### Crystals that contain indium: maximum zone-centre phonon frequency without LO shift, minimum optical phonon frequency and Young's modulus from calculations

What you see in the table are the maximum zone-centre phonon frequency without LO shift, minimum optical phonon frequency and Young's modulus of 9 crystals that contain indium, calculated with PET-OMAD-S using UPET. The column with the mean atomic mass needs no calculation at all. You can read it off the formula.

| crystal | max. phonon at Γ, no LO shift (cm⁻¹) | mean atomic mass (u) | min. optical phonon at Γ (cm⁻¹) | Young's modulus (GPa) |
|---|---|---|---|---|
| TiInAg2 (Heusler) | 180.2 | 95 | 111.29 | 65.52 |
| Ga5In3Sb8 (Pm) | 208.7 | 104 | 27.45 | 59.16 |
| In2Cu2Se3S (C2) | 290.0 | 78 | 55.86 | 56.00 |
| Al3InSb4 (P-4m2) | 330.5 | 85 | 44.18 | 67.12 |
| GaInN2 (I-42d) | 625.0 | 53 | 133.59 | 187.00 |
| Y3Ga2InN6 (P3m1) | 661.6 | 50 | 46.48 | 102.74 |
| AlIn3Sb2N2 (Pmm2) | 676.2 | 80 | 26.12 | 29.78 |
| V4InC3 (P6_3/mmc) | 685.4 | 44 | 57.36 | 304.41 |
| In2B3P5 (Imm2) | 685.6 | 42 | 75.48 | 160.64 |

Roughly speaking, the crystals with the higher maximum zone-centre phonon frequency without LO shift are the ones with the lower mean atomic mass, though there are exceptions. Not every pair fits. For AlIn3Sb2N2 the maximum zone-centre phonon frequency without LO shift is 676.2 cm⁻¹ and for GaInN2 it is 625.0 cm⁻¹, so AlIn3Sb2N2 is ahead there. Its mean atomic mass, however, is higher: 80 u for AlIn3Sb2N2, 53 u for GaInN2. For AlIn3Sb2N2 and V4InC3 the maximum zone-centre phonon frequency without LO shift is almost equal, 676.2 cm⁻¹ versus 685.4 cm⁻¹. The mean atomic mass is not: 80 u versus 44 u. Averaged over the 3 crystals that contain nitrogen, the maximum zone-centre phonon frequency without LO shift is 654.3 cm⁻¹. Over the remaining crystals it is 396.7 cm⁻¹. The maximum zone-centre phonon frequency without LO shift spans from 180.2 cm⁻¹ for TiInAg2 up to 685.6 cm⁻¹ for In2B3P5.